**Calculated mean nearest-neighbour distance and surface energy for films with (010) faces that contain arsenic**

The 18 films with (010) faces that contain arsenic in this table are compared by mean nearest-neighbour distance and surface energy. The calculations used PET-MAD-S 1.6 and were run in UPET.

```
crystal	crystal structure	film	mean nearest-neighbour distance (Å)	surface energy (J/m²)
Al2In2As3P(010)	Cm	4.1 Å	2.411	0.56
AlGaIn2As3P(010)	Cm	4.1 Å	2.413	0.56
TaNbAsP(010)	Pc	4.8 Å	2.508	1.82
Al2GaSb2As(010)	Imm2	6.4 Å	2.529	0.70
AlIn2As2P(010)	Cm	4.2 Å	2.417	0.57
Al3AsP2(010)	Imm2	11.8 Å	2.360	0.98
TiAs2(010)	Pnnm	16.4 Å	2.572	0.92
AlGa3InAs5(010)	Imm2	8.1 Å	2.461	0.66
AlGa2As2P(010)	Imm2	6.0 Å	2.393	0.83
GaInAsP(010)	Cm	8.1 Å	2.423	0.65
Al3As2P(010)	Cc	6.0 Å	2.370	0.95
Ga3SbAsP(010)	Cm	6.2 Å	2.417	0.68
Ga3Sb2As(010)	Imm2	6.3 Å	2.522	0.59
Ga2In3As2P3(010)	Imm2	8.2 Å	2.463	0.67
MoAs(010)	Pnma	10.1 Å	2.477	1.73
Al2GaIn2As5(010)	Cm	6.3 Å	2.475	0.73
AlGa2Sb2As(010)	Imm2	8.5 Å	2.546	0.60
AlGaInAs3(010)	Imm2	6.2 Å	2.489	0.73
```

Of the crystals in the table, 11 contain gallium. Their mean surface energy is 0.67 J/m², against 1.08 J/m² for the remaining crystals. Here the surface energy and the mean nearest-neighbour distance do not vary together in any recognizable way.